Crystals of space group P6/mmm: densities of states near the Fermi level

Calculated values of densities of states near the Fermi level are given for 9 crystals of space group P6/mmm. The calculations used LDA in the unnamed code. Unlike the other columns, the mean atomic mass comes from the formula alone.

| crystal | mean atomic mass (u) | DOS within 0.2 eV of the Fermi level (states/eV per atom) |
|---|---|---|
| NiC6 | 19 | 0.061 |
| KAu5 | 171 | 0.202 |
| CuC6 | 19 | 0.224 |
| SrAu5 | 179 | 0.374 |
| CaZn2 | 57 | 0.652 |
| LaZn2 | 90 | 0.791 |
| Ti | 48 | 0.975 |
| Mn3ZnGe2 | 63 | 1.080 |
| CeZn2 | 90 | 1.909 |

Of all the entries, CeZn2 has the highest density of states near the Fermi level, at 1.909 states/eV per atom. The lowest density of states near the Fermi level, 0.061 states/eV per atom, is found for NiC6. No clear link between the density of states near the Fermi level and the mean atomic mass appears in these data. The mean density of states near the Fermi level is 1.108 states/eV per atom over the 4 crystals that contain zinc and 0.367 states/eV per atom over the remainder.